All bulk modulus, minimum optical phonon frequency and density values in the following table come from SevenNet-l3i5 calculations in SevenNet 0.13.0. The table covers 8 crystals that contain cobalt.

```json
[
  {"crystal": "CdCoO3 (C2/c)", "bulk modulus (GPa)": 117, "min. optical phonon at Γ (cm⁻¹)": 45.73, "density (g/cm³)": 6.27},
  {"crystal": "Co2Ni2Si3Ge (Pm)", "bulk modulus (GPa)": 170, "min. optical phonon at Γ (cm⁻¹)": 136.44, "density (g/cm³)": 6.61},
  {"crystal": "Al3CoCu (P3m1)", "bulk modulus (GPa)": 132, "min. optical phonon at Γ (cm⁻¹)": 147.47, "density (g/cm³)": 4.76},
  {"crystal": "Ti3Co8W (R3m)", "bulk modulus (GPa)": 195, "min. optical phonon at Γ (cm⁻¹)": 29.99, "density (g/cm³)": 9.08},
  {"crystal": "Ca6Ti2ZnCoO12 (R32)", "bulk modulus (GPa)": 110, "min. optical phonon at Γ (cm⁻¹)": 81.84, "density (g/cm³)": 3.97},
  {"crystal": "AlCoCu2 (Cmmm)", "bulk modulus (GPa)": 162, "min. optical phonon at Γ (cm⁻¹)": 119.45, "density (g/cm³)": 7.23},
  {"crystal": "Ti3CoPd2Ge3 (Amm2)", "bulk modulus (GPa)": 153, "min. optical phonon at Γ (cm⁻¹)": 77.78, "density (g/cm³)": 7.74},
  {"crystal": "Al4Co3Ni2Ru3 (P2/m)", "bulk modulus (GPa)": 201, "min. optical phonon at Γ (cm⁻¹)": 75.01, "density (g/cm³)": 7.91}
]
```

Of all entries, Ti3Co8W has the highest density, at 9.08 g/cm³, and Ca6Ti2ZnCoO12 the lowest, at 3.97 g/cm³. A higher density tends to come with a higher bulk modulus here, although the pattern is not strict. Among the exceptions I count Ti3CoPd2Ge3 and Co2Ni2Si3Ge. Here the crystal with the higher density, Ti3CoPd2Ge3 (7.74 g/cm³ against 6.61 g/cm³), has the lower bulk modulus (153 GPa against 170 GPa).